Computed minimum direct gap, electron affinity and ionisation energy for films with (010) faces

For 10 films with (010) faces, the minimum direct gap, electron affinity and ionisation energy were calculated with LDA using CP2K 2026.2. The results are tabulated below. Before these calculations, the structures were relaxed with PBEsol.

| crystal | crystal structure | film | minimum direct gap (eV) | electron affinity (eV) | ionisation energy (eV) |
|---|---|---|---|---|---|
| ZrO2(010) | P2_1/c | 10.4 Å | 2.15 | 1.771 | 3.9 |
| TiO2(010) | P2_1/c | 9.7 Å | 2.01 | 2.468 | 4.5 |
| AlBN2(010) | Pmc2_1 | 10.0 Å | 2.17 | 3.366 | 5.4 |
| Ga4SbAsP2(010) | Cm | 4.0 Å | 1.71 | 3.861 | 5.4 |
| Cd3HgTe4(010) | Cm | 11.5 Å | 1.22 | 4.153 | 5.4 |
| Ga2S3(010) | Cc | 6.4 Å | 1.94 | 4.159 | 6.1 |
| Ge3SnTe2Se2(010) | Cm | 10.3 Å | 0.65 | 4.285 | 4.8 |
| Al4Sb3As(010) | Cm | 8.6 Å | 1.14 | 4.339 | 5.1 |
| Si3Ge4C(010) | Cm | 9.4 Å | 0.30 | 4.674 | 4.9 |
| V2O5(010) | Pmmn | 5.8 Å | 1.77 | 5.487 | 6.9 |

The minimum direct gap was largest for AlBN2(010), with 2.17 eV, and smallest for Si3Ge4C(010), with 0.30 eV. Crystals with a larger electron affinity mostly had a smaller minimum direct gap. Against this, V2O5(010) had a larger electron affinity than Ge3SnTe2Se2(010) (5.487 eV and 4.285 eV), while its minimum direct gap was larger (1.77 eV and 0.65 eV). Ga2S3(010) and Ga4SbAsP2(010) did not follow the tendency either. Although Ga2S3(010) had the larger electron affinity, 4.159 eV to 3.861 eV, its minimum direct gap of 1.94 eV was larger than the 1.71 eV found for Ga4SbAsP2(010).